For 8 crystals of space group P-4m2, the volume per atom, formation energy, minimum optical phonon frequency and maximum zone-centre phonon frequency without LO shift were calculated with PBEsol using the unnamed code, and the results are collected in the following table.

\begin{tabular}{lrrrr}
\hline
crystal & volume per atom (Å³) & formation energy (eV/atom) & min. optical phonon at Γ (cm⁻¹) & max. phonon at Γ, no LO shift (cm⁻¹) \\
\hline
InCuTe2 & 29.615 & -0.216 & 44.9 & 177.3 \\
ZnPbS2 & 25.839 & -0.470 & 53.2 & 282.4 \\
Ni2AsBr & 17.833 & -0.002 & 93.1 & 325.8 \\
Al2WMo5 & 14.942 & -0.217 & 142.5 & 354.9 \\
GePb4C3 & 21.468 & 1.253 & 29.9 & 492.1 \\
LuNbO4 & 11.037 & -3.021 & -175.2 & 643.1 \\
ScSbO4 & 10.760 & -2.201 & -141.5 & 666.9 \\
TiTaO4 & 10.048 & -2.793 & -182.3 & 694.0 \\
\hline
\end{tabular}

Among the crystals in the table, InCuTe2 has the largest volume per atom, at 29.615 Å³, and TiTaO4 the smallest, at 10.048 Å³. In general, the maximum zone-centre phonon frequency without LO shift is lower where the volume per atom is larger, with some exceptions. Not every pair follows this rule. With 21.468 Å³ against 17.833 Å³, GePb4C3 has a larger volume per atom than Ni2AsBr, but its maximum zone-centre phonon frequency without LO shift is higher: 492.1 cm⁻¹ compared with 325.8 cm⁻¹. Of the crystals listed, 3 contain oxygen. Their mean volume per atom is 10.615 Å³, while the mean for all others is 21.939 Å³.

By convention, the table gives imaginary phonon frequencies as negative values. When a structure has an imaginary frequency, it is not stable in that form.